The following table gives the calculated work function and density of states near the Fermi level for each of 6 films with (110) faces. All values were obtained with r2SCAN+SOC in VASP 6.6.1. It should be mentioned that the crystal structures had been relaxed with PBEsol before these values were calculated.

```
crystal      crystal structure                    film  work function (eV)  DOS within 0.2 eV of the Fermi level (states/eV per atom)
ReWMo(110)                   –  9 Å, Re at the surface               4.955                                                       0.84
WMo2(110)                    –  9 Å, Mo at the surface               4.752                                                       0.78
CoNi(110)               P4/mmm                   8.6 Å               4.691                                                       0.84
RhPb(110)            CsCl type                   9.4 Å               4.227                                                       0.76
LiBi(110)               P4/mmm                   7.1 Å               4.059                                                       0.48
LaPtGe(110)             I4_1md                   7.5 Å               3.544                                                       0.67
```

A general tendency may be observed here: the higher the density of states near the Fermi level, the larger, as a rule, the work function. One exception is CoNi(110). Its density of states near the Fermi level of 0.84 states/eV per atom exceeds the 0.78 states/eV per atom of WMo2(110), while its work function, at 4.691 eV, is smaller than that of WMo2(110), at 4.752 eV.